VASP was used with revPBE to calculate the ionisation energy, electron affinity and band gap of 7 films with (100) faces. The table gives the results. Relaxation of the structures was done first, with PBE.

| crystal | crystal structure | film | ionisation energy (eV) | electron affinity (eV) | band gap (eV) |
|---|---|---|---|---|---|
| SiGe(100) | Pmma | 4.0 Å, H-capped | 4.985 | 2.798 | 2.19 |
| MgZnO2(100) | Pmn2_1 | 9.9 Å | 5.574 | 3.427 | 2.15 |
| AlGa2As2P(100) | Imm2 | 8.0 Å | 5.139 | 3.936 | 1.20 |
| Al5AsP4(100) | I-4 | 4.4 Å | 5.400 | 4.540 | 0.86 |
| In5Sb2As3(100) | Imm2 | 9.0 Å | 4.676 | 3.889 | 0.79 |
| In3SbAsP(100) | – | 9 Å, As at the surface | 4.613 | 3.989 | 0.62 |
| In6BiSb2AsP2(100) | – | 9 Å, Bi at the surface | 4.135 | 3.842 | 0.29 |

Where the band gap is larger, the ionisation energy is mostly higher too. SiGe(100) and Al5AsP4(100) break the tendency. With 2.19 eV, the band gap of SiGe(100) is larger than the 0.86 eV of Al5AsP4(100). Its ionisation energy, 4.985 eV, is lower than the 5.400 eV of Al5AsP4(100). For MgZnO2(100), the ionisation energy is 5.574 eV. No other crystal here reaches that. At the other end stands In6BiSb2AsP2(100), with 4.135 eV.